### Point defects in crystals that contain germanium: defect formation energy, outward shift of the neighbours and maximum shift of a host atom

Below are defect formation energy, outward shift of the neighbours and maximum shift of a host atom of 16 point defects in crystals that contain germanium. All values were calculated with PBEsol using GPAW.

| crystal | crystal structure | defect | defect formation energy (eV) | mean outward shift of neighbours (Å) | max. shift of a host atom (Å) |
|---|---|---|---|---|---|
| Ge3Sn | P3m1 | Sn vacancy (next to 1 Ge and 3 Sn), cell of 35 atoms | 0.1 | −0.57 | 0.622 |
| Si3Ge2C | P3m1 | C-on-Ge antisite (site 2 of 2), cell of 24 atoms | 0.4 | −0.32 | 0.329 |
| SiGeSn2 | P-4m2 | Si-on-Ge antisite, cell of 32 atoms | 0.2 | −0.03 | 0.034 |
| Ti4PdPt3Ge4 | P-43m | Pt vacancy, cell of 23 atoms | 3.2 | −0.14 | 0.212 |
| GeSe | – | Ge vacancy, sheet, cell of 35 atoms | 0.5 | 0.10 | 0.162 |
| TiPtGe | I-4m2 | Ti-on-Ge antisite, +0.8% biaxial strain in the (001) plane, cell of 24 atoms | 2.1 | −0.08 | 0.075 |
| Si4Ge5Sn | Imm2 | Sn-on-Ge antisite (site 2 of 5), cell of 30 atoms | 0.3 | 0.12 | 0.125 |
| Si3Ge2 | Cm | Ge vacancy (next to 4 Si), cell of 29 atoms | 3.6 | −0.29 | 0.331 |
| Si5GeC2 | Amm2 | Ge vacancy, cell of 31 atoms | −0.4 | −0.28 | 0.426 |
| Pt2Ge | P-62m | Pt vacancy (10-fold site), cell of 26 atoms | −0.1 | −0.12 | 0.246 |
| YAl2Ge2 | P-3m1 | Y vacancy, cell of 29 atoms | 2.7 | −0.10 | 0.109 |
| Ge3TeSeS | Cm | Ge-on-Te antisite, cell of 24 atoms | 1.4 | −0.25 | 0.326 |
| Ge2Sb4Te5Se3 | – | Sb vacancy (site 2 of 4), sheet, cell of 27 atoms | 0.9 | −0.13 | 0.479 |
| Si2Ge | C2/m | Ge-on-Si antisite (next to 2 Ge and 2 Si), −3% biaxial strain in the (001) plane, cell of 36 atoms | 0.1 | 0.04 | 0.044 |
| SiGe7 | Cmm2 | Ge vacancy (site 4 of 5), cell of 31 atoms | 2.3 | −0.35 | 0.437 |
| Si7Ge5 | P3m1 | Ge-on-Si antisite (site 1 of 7), cell of 36 atoms | 0.1 | 0.04 | 0.043 |

The Sn-on-Ge antisite in Si4Ge5Sn has the largest outward shift of the neighbours in the table, 0.12 Å, and the Sn vacancy in Ge3Sn the smallest, −0.57 Å. Where the outward shift of the neighbours is larger, the maximum shift of a host atom is usually smaller. Counterexample: the Sn-on-Ge antisite in Si4Ge5Sn, outward shift of the neighbours 0.12 Å, maximum shift of a host atom 0.125 Å, against the Si-on-Ge antisite in SiGeSn2, outward shift of the neighbours −0.03 Å, maximum shift of a host atom 0.034 Å. The outward shift of the neighbours is larger for the Sn-on-Ge antisite in Si4Ge5Sn, the maximum shift of a host atom larger.

All defects are taken as neutral, and the energies refer to atoms exchanged with the pure elements.